The table below lists 7 point defects in crystals that contain copper with their distance to the site's neighbours and change in volume per atom. All values were calculated with PBEsol in the unnamed plane-wave code.

```json
[
  {"crystal": "SrCuO2", "crystal structure": "P4/mmm", "defect": "8.33% Al", "mean distance to neighbours (Å)": 1.8520, "change in volume (%)": 0.100},
  {"crystal": "InCu7O4", "crystal structure": "C2/m", "defect": "N-doped, cell of 36 atoms", "mean distance to neighbours (Å)": 1.8080, "change in volume (%)": -1.527},
  {"crystal": "Cu3PSe4", "crystal structure": "I-42m", "defect": "Sn-doped, cell of 40 atoms", "mean distance to neighbours (Å)": 2.5628, "change in volume (%)": 1.735},
  {"crystal": "CuInS2", "crystal structure": "I-42d", "defect": "25% Pt", "mean distance to neighbours (Å)": 2.3469, "change in volume (%)": 1.541},
  {"crystal": "Cu2ZnSnSe4", "crystal structure": "I-42m", "defect": "Ti-doped, cell of 40 atoms", "mean distance to neighbours (Å)": 2.4236, "change in volume (%)": -1.169},
  {"crystal": "Cu3AsSe4", "crystal structure": "I-42m", "defect": "6.67% Cd", "mean distance to neighbours (Å)": 2.6228, "change in volume (%)": 2.074},
  {"crystal": "MgCu2O3", "crystal structure": "Pmmn", "defect": "N-doped, cell of 48 atoms", "mean distance to neighbours (Å)": 1.9749, "change in volume (%)": -0.218}
]
```

- If you compare pairs of crystals, the one with the larger change in volume per atom mostly also has the larger distance to the site's neighbours.
- Not every pair follows this. For SrCuO2 with 8.33% Al the change in volume per atom is 0.100 % and the distance to the site's neighbours is 1.8520 Å. For Ti-doped Cu2ZnSnSe4 they are -1.169 % and 2.4236 Å. So the larger change in volume per atom here comes with the smaller distance to the site's neighbours.
- Averaged over the 3 crystals that contain oxygen, the distance to the site's neighbours is 1.8783 Å, compared with 2.4890 Å for the rest.
- Cu3AsSe4 with 6.67% Cd comes out on top in distance to the site's neighbours, at 2.6228 Å, while N-doped InCu7O4 sits at the bottom with 1.8080 Å.